## The defect formation energy and gap between filled and empty levels of point defects in crystals that contain zinc

Calculations with PBEsol, performed in VASP, provide the defect formation energy and gap between filled and empty levels of 20 point defects in crystals that contain zinc, which are shown in the table.

| crystal | crystal structure | defect | defect formation energy (eV) | gap between filled and empty levels (eV) |
|---|---|---|---|---|
| MgZnCdO3 | P3m1 | Li interstitial, cell of 37 atoms | -1.25 | 0.00 |
| MgZnCd2S4 | P3m1 | Cd-on-Zn antisite, +0.5% biaxial strain in the (0001) plane, cell of 32 atoms | 0.20 | 1.54 |
| ZnHg2Te2S | Imm2 | Te-on-S antisite, cell of 30 atoms | 0.21 | 0.00 |
| Zn3BeS4 | R3m | Zn-on-Be antisite, cell of 32 atoms | 0.28 | 2.49 |
| MnZnTe2 | R3m | Te-on-Mn antisite, cell of 28 atoms | 0.40 | 0.00 |
| Ba2ZnN2 | I4/mmm | Li interstitial, cell of 26 atoms | 0.50 | 0.00 |
| Cu2ZnSnS4 | I-42m | Cu-on-Sn antisite, cell of 32 atoms | 1.25 | 0.00 |
| MgZn3O4 | P3m1 | Mg interstitial, −2% biaxial strain in the (0001) plane, cell of 33 atoms | 1.41 | 0.88 |
| MgZn2S3 | P3m1 | S interstitial, cell of 25 atoms | 1.72 | 1.96 |
| Zn4Cd2Te3Se3 | P3m1 | Zn vacancy (site 2 of 4), cell of 35 atoms | 2.30 | 0.00 |
| Zn4SiSnO8 | I-4 | Cu interstitial, cell of 29 atoms | 2.48 | 0.00 |
| ZnCdSe2 | P-4m2 | Se vacancy, cell of 31 atoms | 2.67 | 1.28 |
| ZnGeP2 | P-4m2 | P-on-Zn antisite, cell of 32 atoms | 2.77 | 0.00 |
| HfZnCu2S4 | I-4 | Zn-on-Hf antisite, cell of 32 atoms | 2.85 | 0.00 |
| Mg3ZnTe2S2 | Cmm2 | Te vacancy, cell of 31 atoms | 2.95 | 1.49 |
| Zn2Cd4Se3S3 | P3m1 | Cd vacancy (site 3 of 4), cell of 35 atoms | 2.96 | 0.00 |
| Zn2CdSe3 | P6_3mc | Zn vacancy (site 2 of 2), cell of 47 atoms | 3.10 | 0.00 |
| MgZnO2 | R-3m | O vacancy, cell of 51 atoms | 5.19 | 1.84 |
| Mg2ZnO3 | Cc | O vacancy (site 2 of 3), cell of 35 atoms | 5.45 | 1.86 |
| ScZnAlO4 | R3m | O vacancy (next to 3 Sc and 1 Zn), −3% biaxial strain in the (0001) plane, cell of 27 atoms | 5.56 | 2.05 |

The highest defect formation energy in the table belongs to the O vacancy in ScZnAlO4 (5.56 eV), while the Li interstitial in MgZnCdO3 has the lowest (-1.25 eV). No clear connection between the defect formation energy and the gap between filled and empty levels can be seen among these crystals. Although the Te vacancy in Mg3ZnTe2S2 and the Cd vacancy in Zn2Cd4Se3S3 are almost equal in defect formation energy, at 2.95 eV and 2.96 eV, their gap between filled and empty levels differs markedly: 1.49 eV against 0.00 eV.

Each defect is taken to be neutral, and its energy is computed for atoms exchanged with the pure elements.